Table of formation energy, band gap and volume per atom for crystals that contain chlorine

Calculations with revPBE in SIESTA 5.4.2 gave the formation energy, band gap and volume per atom of 8 crystals that contain chlorine, which are collected in the table below. The mean atomic mass did not come from the calculations. It was obtained directly from the formula of each crystal.

```
crystal,formation energy (eV/atom),band gap (eV),volume per atom (Å³),mean atomic mass (u)
LaCuSbCl (R3m),-0.650,1.6,39.8,90
CuAg3Cl4 (P-43m),-0.507,0.7,26.5,66
Cu3AgCl4 (P-43m),-0.448,0.8,22.7,55
Na2YAuCl6 (Fm-3m),-1.639,2.2,30.5,54
CoNiPCl (P3m1),-0.049,0.0,16.5,46
Ni4HCl (P2/m),0.234,0.0,12.8,45
V4HCl (P-1),0.098,0.0,12.4,40
Ti4HCl (P2/m),-0.242,0.0,14.8,38
```

A lower formation energy was usually found in the crystals whose volume per atom was larger. Compared with Na2YAuCl6, LaCuSbCl had a larger volume per atom, 39.8 Å³ against 30.5 Å³, and yet a higher formation energy, -0.650 eV/atom against -1.639 eV/atom, contrary to the tendency. The formation energy ranged from -1.639 eV/atom for Na2YAuCl6 to 0.234 eV/atom for Ni4HCl.